Crystals of space group R-3 and their volume per atom, maximum atomic spin moment and formation energy

For 7 crystals of space group R-3, the table gives the volume per atom, maximum atomic spin moment and formation energy. The calculations used PBE+U as implemented in VASP. The mean atomic mass follows directly from the formula and was not calculated.

```
crystal      volume per atom (Å³)  mean atomic mass (u)  max. spin moment of an atom (μB)  formation energy (eV/atom)
V3FeO7                      11.72                 29.15                              4.21                       −2.22
KVNiO4                      15.52                 30.39                              1.78                       −2.10
Mn7CoO12                    10.40                 31.77                              3.97                       −1.80
Mn4ZnFe3O12                 10.48                 32.23                              4.70                       −1.68
Mn4Cr3CdO12                 10.49                 34.01                              3.92                       −1.91
NaYFe6O8                    12.12                 35.93                              3.73                       −1.82
NaLaNi6O8                   11.74                 40.13                              1.75                       −1.37
```

Of all entries, Mn4ZnFe3O12 has the largest maximum atomic spin moment (4.70 μB). NaLaNi6O8 has the smallest (1.75 μB). Where the volume per atom is larger, the maximum atomic spin moment is usually smaller. Compare V3FeO7 and Mn7CoO12. The volume per atom is 11.72 Å³ for V3FeO7 and 10.40 Å³ for Mn7CoO12. The maximum atomic spin moment of V3FeO7, 4.21 μB, is nevertheless larger than that of Mn7CoO12, 3.97 μB.